## Calculated Debye temperature and volume per atom of crystals that contain gallium

The table below lists the Debye temperature and volume per atom of 10 crystals that contain gallium, all calculated with optB86b-vdW in VASP.

```
crystal	elastic Debye temperature (K)	volume per atom (Å³)
Ga2Pt (antifluorite)	180	17.68
GaAs (zinc blende)	324	23.22
Ru3GaC (Pm-3m)	507	12.84
LiGa (Fd-3m)	342	14.98
ScGa3 (Cu3Au type)	325	17.02
Ga2Au (antifluorite)	161	19.34
GaAgSe2 (P-4m2)	192	25.01
GaN (zinc blende)	610	11.55
GaAgTe2 (P-4m2)	166	30.77
GaSb (zinc blende)	247	29.25
```

There is a tendency here: the higher the Debye temperature, the smaller the volume per atom. It does not hold for every pair. Compare GaSb with Ga2Au. Although GaSb has the higher Debye temperature of the two (247 K and 161 K), its volume per atom of 29.25 Å³ is larger than the 19.34 Å³ of Ga2Au. The Debye temperature ranges from 161 K for Ga2Au up to 610 K for GaN.